## Volume per atom and density of states near the Fermi level of crystals that contain silicon

For 13 crystals that contain silicon, the table gives volume per atom and density of states near the Fermi level. The values come from r2SCAN+rVV10 calculations run in the unnamed code. The column of mean atomic mass is taken from the formulas alone.

| crystal | structure | volume per atom (Å³) | DOS within 0.2 eV of the Fermi level (states/eV per atom) | mean atomic mass (u) |
|---|---|---|---|---|
| TiSi | Pnma | 14.7 | 0.3 | 38.0 |
| CoNi3Si4 | R3 | 10.8 | 0.2 | 43.4 |
| NiRuSi4 | P4/mmm | 13.8 | 0.3 | 45.4 |
| Ni3PdSi4 | Pm | 12.6 | 0.2 | 49.4 |
| YFe2Si2 | I4/mmm | 14.6 | 0.8 | 51.4 |
| TaSi3Ge2C2 | P3m1 | 14.8 | 0.3 | 54.3 |
| Co3PdSi3Ge | R3 | 11.7 | 0.4 | 55.0 |
| Ni3IrSi4 | R3 | 11.6 | 0.2 | 60.1 |
| BaZn4Si3 | P4/mmm | 18.7 | 0.2 | 60.4 |
| PrNi2Si2 | I4/mmm | 15.4 | 0.7 | 62.9 |
| ZrPdSi2Ge2 | C2 | 16.4 | 0.5 | 66.5 |
| HfTiSi | P-62m | 17.0 | 0.5 | 84.8 |
| LaIr3Si2 | P6/mmm | 16.7 | 0.3 | 128.6 |

Crystals with a larger volume per atom mostly have a higher mean atomic mass as well. The trend does not hold for TiSi and Ni3IrSi4. Although the volume per atom of TiSi is larger (14.7 Å³ versus 11.6 Å³), its mean atomic mass is lower (38.0 u versus 60.1 u).

For the 5 entries that contain nickel, the mean volume per atom comes to 12.8 Å³, while the rest come to 15.6 Å³. Of all entries, BaZn4Si3 has the largest volume per atom (18.7 Å³) and CoNi3Si4 the smallest (10.8 Å³).